Calculated Fermi velocity and lattice parameter a are given below for 8 crystals with the fcc structure. All values were obtained with MS2 using GPAW 26.7.0.

| crystal | mean Fermi velocity (×10⁵ m/s) | a (Å) |
|---|---|---|
| Mo | 5.45 | 3.9736 |
| Ta | 5.79 | 4.1742 |
| Ir | 8.17 | 3.8186 |
| Ca | 4.30 | 5.5269 |
| Ru | 6.99 | 3.7719 |
| Ti | 3.48 | 4.1007 |
| Rh | 6.41 | 3.7948 |
| Ba | 2.31 | 6.3998 |

In terms of lattice parameter a, Ba comes top with 6.3998 Å and Ru bottom with 3.7719 Å. There is a broad tendency for the Fermi velocity to fall as the lattice parameter a rises, with some exceptions. The tendency does not hold for Ta and Mo. Although Ta has a larger lattice parameter a (4.1742 Å, against 3.9736 Å for Mo), its Fermi velocity of 5.79 ×10⁵ m/s is higher than the 5.45 ×10⁵ m/s of Mo.